### Calculated minimum direct gaps of crystals that contain nitrogen

For 19 crystals that contain nitrogen, the minimum direct gaps come from calculations with LDA in GPAW 26.7.0. The table collects them. All structures come from an earlier relaxation with PBE. The calculations do not give the mean atomic mass. It is derived from the formula of each crystal.

```
crystal,structure,mean atomic mass (u),minimum direct gap (eV)
Si3Ge3N8,Cc,30,3.3
Ge3Sn3N8,P-6,49,0.5
GaInN2,Pmc2_1,53,0.4
YSc3Ga2N6,Pmm2,37,0.8
Si2GeN4,Cc,26,3.3
Zr3Si3N8,Pm,34,1.8
Ta3N5,Cmcm,77,1.4
AlGaB2N4,Pm,22,4.1
Sc2In3BN6,Cm,44,1.0
Al6As3P2N,P31m,39,0.6
BN,wurtzite,12,8.1
Al3In2B3N8,Pm,28,0.9
GaBPN,P3m1,31,0.4
Ga3InN4,Amm2,48,0.7
Zr5SnN8,R-3m,49,1.3
Ca3Al2N4,C2/c,26,2.5
AlGaIn2N4,P3m1,48,0.4
B2PN,R3m,17,1.4
Al2InN3,Cm,35,1.6
```

In general, a higher mean atomic mass goes with a smaller minimum direct gap. An exception to the trend: Ta3N5 has a higher mean atomic mass than GaBPN (77 u against 31 u), but a larger minimum direct gap (1.4 eV against 0.4 eV).